**Results for crystals that contain gallium: mean nearest-neighbour distance and transverse speed of sound**

Below are the mean nearest-neighbour distance and transverse speed of sound of 10 crystals that contain gallium. All values come from calculations with SevenNet-l3i5 in SevenNet. Calculations of this kind do not show whether all of these crystals can be made, and some of them exist only on paper.

```
crystal           mean nearest-neighbour distance (Å)  transverse speed of sound (km/s)
LuAlGa2O6 (Cm)                                 1.8734                              3.22
YScGa4N6 (Cm)                                  2.0031                              3.34
AlGaInN3 (I4mm)                                2.0276                              3.43
Sc3GaO6 (R-3)                                  2.0494                              4.12
Lu2GaInO6 (R3)                                 2.0863                              2.81
GaInP2 (P-4m2)                                 2.4494                              2.95
Ga5SbAs3P (R3m)                                2.4684                              2.41
AlGa3Ag4Se8 (C2)                               2.5029                              1.72
GaHgSbTe (R3m)                                 2.7215                              1.43
GaInSb2 (R-3m)                                 2.9364                              1.41
```

The mean nearest-neighbour distance ranges from 1.8734 Å for LuAlGa2O6 to 2.9364 Å for GaInSb2. On the whole, the mean nearest-neighbour distance and the transverse speed of sound move in opposite directions: where the mean nearest-neighbour distance is larger, the transverse speed of sound is mostly lower.

Not every pair follows the tendency. Sc3GaO6 has the larger mean nearest-neighbour distance (2.0494 Å, compared with 1.8734 Å for LuAlGa2O6), yet its transverse speed of sound is higher (4.12 km/s, compared with 3.22 km/s). Compare Sc3GaO6 and Lu2GaInO6. With a mean nearest-neighbour distance of 2.0494 Å and 2.0863 Å, they are almost alike in this respect, yet the transverse speed of sound is 4.12 km/s for Sc3GaO6 and 2.81 km/s for Lu2GaInO6.